The values below are calculated with PBEsol in VASP 6.6.1 and cover the Drude plasma energy and mean nearest-neighbour distance of 12 crystals that contain silver.

```
crystal     structure  Drude plasma energy (eV)  mean nearest-neighbour distance (Å)
Zr2Ag          I4/mmm                     4.184                                 2.99
Hf2Ag          I4/mmm                     3.724                                 2.97
Ag3Ir      Cu3Au type                     5.599                                 2.82
AgIrWMo          Pmm2                     4.751                                 2.75
CuAgSn2         P-3m1                     7.502                                 2.67
Cu3AgPt2         P3m1                     6.958                                 2.59
Al2Cu3Ag         P3m1                     7.287                                 2.58
In2Ni3Ag        P-6m2                     4.160                                 2.57
Cu2AgRh          P3m1                     6.670                                 2.57
Al3NiAgIr        P4mm                     5.381                                 2.56
CoCu2Ag          R-3m                     6.498                                 2.52
TiCoCuAg         P4mm                     3.728                                 2.52
```

We find no clear connection between the mean nearest-neighbour distance and the Drude plasma energy of these crystals. Close agreement in mean nearest-neighbour distance, 2.58 Å for Al2Cu3Ag and 2.57 Å for In2Ni3Ag, comes with a clear difference in Drude plasma energy, 7.287 eV and 4.160 eV.